# Single layers: ionisation energy, electron affinity, minimum direct gap and mean nearest-neighbour distance

In the following table I have gathered the ionisation energy, electron affinity, minimum direct gap and mean nearest-neighbour distance of 13 single layers, which were obtained from PW91 calculations carried out in GPAW.

| crystal | ionisation energy (eV) | electron affinity (eV) | minimum direct gap (eV) | mean nearest-neighbour distance (Å) |
|---|---|---|---|---|
| HfS2 | 6.47 | 5.16 | 2.06 | 2.556 |
| BiSBr | 6.82 | 5.12 | 1.93 | 2.854 |
| GaSBr | 6.48 | 5.00 | 1.56 | 2.477 |
| InCl3 | 8.25 | 4.50 | 3.79 | 2.558 |
| GaP | 5.37 | 4.39 | 1.87 | 2.281 |
| SnBr2 | 6.56 | 4.39 | 2.70 | 3.024 |
| MoS2 | 5.99 | 4.38 | 1.65 | 2.414 |
| BP | 5.15 | 4.25 | 0.91 | 1.854 |
| CdI2 | 6.45 | 3.98 | 2.65 | 3.028 |
| W3MoTe8 | 4.81 | 3.76 | 1.05 | 2.734 |
| GaN | 5.38 | 3.49 | 2.39 | 1.885 |
| Mg2GeBr6 | 6.61 | 3.49 | 3.39 | 2.714 |
| AlP | 5.38 | 3.09 | 2.62 | 2.274 |

Of all the crystals in the table, InCl3 has the largest minimum direct gap at 3.79 eV, while BP has the smallest minimum direct gap at 0.91 eV. The ionisation energy and the minimum direct gap appear to be linked, since a higher ionisation energy generally comes with a larger minimum direct gap in this set. An example that breaks the trend is GaSBr, whose ionisation energy of 6.48 eV is higher than the 5.38 eV of GaN, but whose minimum direct gap of 1.56 eV is smaller than the 2.39 eV of GaN. The same kind of deviation also appears for BiSBr and CdI2. Although BiSBr has the higher ionisation energy, with 6.82 eV compared to 6.45 eV for CdI2, its minimum direct gap is smaller, at 1.93 eV against 2.65 eV.